Calculated with WC in SIESTA, the band gap and volume per atom of 10 crystals of space group R32 that contain oxygen are listed here. The mean atomic mass is not a calculated result but follows from the formula. With WC, calculated band gaps usually come out smaller than measured. Calculations of this kind do not establish that all of these crystals can be made. Some exist only on paper.

```
crystal    band gap (eV)  volume per atom (Å³)  mean atomic mass (u)
CdSiO3               1.6                10.316                 37.70
LaYAl2O6             4.5                10.514                 37.78
AlAg3O3              0.0                14.202                 56.94
ZnSiO3               3.3                 8.953                 28.29
HgGeO3               0.0                11.848                 64.24
GaAg3O3              0.0                14.406                 63.05
LaAl2BiO6            2.6                10.861                 49.78
LiCuBi2O6            0.0                12.829                 58.44
MgSiO3               4.8                 8.840                 20.08
Ag3BO3               0.0                12.799                 54.63
```

Crystals with a larger band gap mostly have a smaller volume per atom. An exception is LaYAl2O6. Its band gap, 4.5 eV, is larger than that of CdSiO3, 1.6 eV, but its volume per atom, 10.514 Å³, is larger than the 10.316 Å³ of CdSiO3. For the 3 crystals that contain silver, the volume per atom averages 13.802 Å³. The remaining crystals average 10.594 Å³.